### Results for crystals that contain silicon: entropy at 298 K, formation energy, Debye temperature and Poisson's ratio

The entropy at 298 K, formation energy, Debye temperature and Poisson's ratio of 10 crystals that contain silicon are listed below. They were computed with UPET, using PET-OMAD-S.

```
crystal                entropy at 298 K (J/(K·mol of atoms))  formation energy (eV/atom)  elastic Debye temperature (K)  Poisson's ratio
HfPdSi (half-Heusler)                                     31                      -0.769                            302            0.356
NbSi2 (P6_422)                                            22                      -0.657                            615            0.204
LuOs2Si2 (I4/mmm)                                         32                      -0.637                            308            0.325
Sr3Ga3Si2GeH3 (R3)                                        27                      -0.492                            353            0.211
SiC (zinc blende)                                          9                      -0.274                           1101            0.181
RuWSi (half-Heusler)                                      28                      -0.112                            321            0.378
SiGe (P-3m1)                                              27                       0.017                            411            0.246
NaInSi (P4/nmm)                                           39                       0.052                            218            0.316
Si3Ge (Fmm2)                                              24                       0.110                            397            0.309
SiGe2Pb (P-4m2)                                           37                       0.208                            225            0.305
```

Of all crystals in the table, SiC has the highest Debye temperature, at 1101 K. The lowest Debye temperature belongs to NaInSi, at 218 K. The table shows an inverse link. A higher entropy at 298 K mostly comes with a lower Debye temperature. LuOs2Si2 and HfPdSi go against this tendency. The entropy at 298 K of LuOs2Si2 is higher, 32 J/(K·mol of atoms) against 31 J/(K·mol of atoms). Yet its Debye temperature is higher, 308 K against 302 K.